The table lists the density of states near the Fermi level and Fermi velocity of 10 crystals of two elements, as calculated with PBEsol in Quantum ESPRESSO. All structures had been relaxed with r2SCAN before the values were calculated. Values of the mean atomic mass derive from the formula rather than from the calculations.

```
crystal  structure  mean atomic mass (u)  DOS within 0.2 eV of the Fermi level (states/eV per atom)  mean Fermi velocity (×10⁵ m/s)
ZnAg     CsCl type                  86.6                                                       0.24                           14.08
SiSn     CsCl type                  73.4                                                       0.55                           13.82
SiSn     rock salt                  73.4                                                       0.53                           13.00
Al3Cu         C2/m                  36.1                                                       0.35                           11.03
WMo      CsCl type                 139.9                                                       0.53                            6.27
LaPt          Cmcm                 167.0                                                       0.73                            5.47
NbCu          R-3m                  78.2                                                       0.87                            5.31
TaCu          R-3m                 122.2                                                       0.76                            5.24
LaPd          Cmcm                 122.7                                                       0.76                            4.95
LaAu          Cmcm                 167.9                                                       0.74                            4.36
```

Among the crystals listed, the Fermi velocity is highest for ZnAg at 14.08 ×10⁵ m/s and lowest for LaAu at 4.36 ×10⁵ m/s. Crystals with a higher Fermi velocity tend to have a lower density of states near the Fermi level.

This does not hold for NbCu and LaAu. The Fermi velocity of NbCu is higher, 5.31 ×10⁵ m/s against 4.36 ×10⁵ m/s, while its density of states near the Fermi level is higher, 0.87 states/eV per atom against 0.74 states/eV per atom. SiSn (CsCl type) is also an exception. Although a higher Fermi velocity is recorded for SiSn (CsCl type) than for Al3Cu (13.82 ×10⁵ m/s vs. 11.03 ×10⁵ m/s), a higher density of states near the Fermi level is obtained for it (0.55 states/eV per atom vs. 0.35 states/eV per atom). ZnAg and SiSn (CsCl type) have nearly the same Fermi velocity (14.08 ×10⁵ m/s and 13.82 ×10⁵ m/s), but their density of states near the Fermi level differs clearly (0.24 states/eV per atom and 0.55 states/eV per atom).